### Computed maximum atomic spin moment and maximum gap near the Fermi level for point defects in crystals that contain zinc

In VASP, with PBE0, the maximum atomic spin moment and maximum gap near the Fermi level were calculated for 6 point defects in crystals that contain zinc, and the table reports the results. Relaxation of the crystal structures had been done beforehand with PBEsol.

| crystal | crystal structure | defect | max. spin moment of an atom (μB) | max. gap near the Fermi level (eV) |
|---|---|---|---|---|
| ZnO | wurtzite | 12.5% N | 0.4 | 1.52 |
| YZnCuP2 | P3m1 | P vacancy (next to 1 Cu and 3 Zn), cell of 29 atoms | 0.1 | 0.36 |
| K4ZnAs2 | R-3m | Al-doped, cell of 28 atoms | 0.0 | 0.75 |
| MgZnCd2Te3Se | P1 | Cd vacancy (site 1 of 2), cell of 31 atoms | 0.3 | 1.56 |
| ZnCr2O4 | spinel | Zn vacancy, cell of 27 atoms | 2.8 | 2.96 |
| ZnGeN2 | R3m | Zn vacancy, −0.8% biaxial strain in the (0001) plane, cell of 27 atoms | 0.4 | 1.75 |

Where the maximum atomic spin moment is larger, the maximum gap near the Fermi level is usually larger too. An exception is ZnO with 12.5% N against the Cd vacancy in MgZnCd2Te3Se: ZnO with 12.5% N has the larger maximum atomic spin moment of the two (0.4 μB against 0.3 μB), yet its maximum gap near the Fermi level of 1.52 eV is smaller than that of the Cd vacancy in MgZnCd2Te3Se (1.56 eV). Of all entries, the Zn vacancy in ZnCr2O4 shows the largest maximum gap near the Fermi level and the P vacancy in YZnCuP2 the smallest, with 2.96 eV and 0.36 eV respectively.